### Worked example: bulk modulus and lattice parameter a of crystals of the Cu3Au type

We start with a table of 10 crystals of the Cu3Au type. Its columns show the bulk modulus and lattice parameter a, each calculated with MACE 0.3.16 at the MACE-MPA-0 level.

<table>
<tr><th>crystal</th><th>bulk modulus (GPa)</th><th>a (Å)</th></tr>
<tr><td>LiGa3</td><td>41.6</td><td>4.0797</td></tr>
<tr><td>Pd3Pt</td><td>174.9</td><td>3.9513</td></tr>
<tr><td>NiTc3</td><td>310.5</td><td>3.7803</td></tr>
<tr><td>Cu3Pt</td><td>153.7</td><td>3.7306</td></tr>
<tr><td>YPb3</td><td>48.2</td><td>4.8846</td></tr>
<tr><td>PtMo3</td><td>275.9</td><td>3.9718</td></tr>
<tr><td>Al3Cu</td><td>90.9</td><td>3.9138</td></tr>
<tr><td>Ag3Au</td><td>91.5</td><td>4.1574</td></tr>
<tr><td>LaSc3</td><td>47.1</td><td>4.8023</td></tr>
<tr><td>Ru3W</td><td>319.9</td><td>3.8782</td></tr>
</table>

The highest bulk modulus in this table is that of Ru3W, 319.9 GPa, while the lowest is that of LiGa3, 41.6 GPa. Broadly speaking, where the lattice parameter a is larger, the bulk modulus is lower. Not every pair follows this. The bulk modulus of YPb3 (48.2 GPa) is higher than that of LiGa3 (41.6 GPa), even though YPb3 has a larger lattice parameter a, 4.8846 Å against 4.0797 Å. PtMo3 and Cu3Pt form another exception: PtMo3 has the larger lattice parameter a (3.9718 Å against 3.7306 Å), yet its bulk modulus of 275.9 GPa is higher than that of Cu3Pt, which is 153.7 GPa. Al3Cu and Ru3W have nearly the same lattice parameter a (3.9138 Å and 3.8782 Å), but their bulk modulus differs clearly: 90.9 GPa against 319.9 GPa.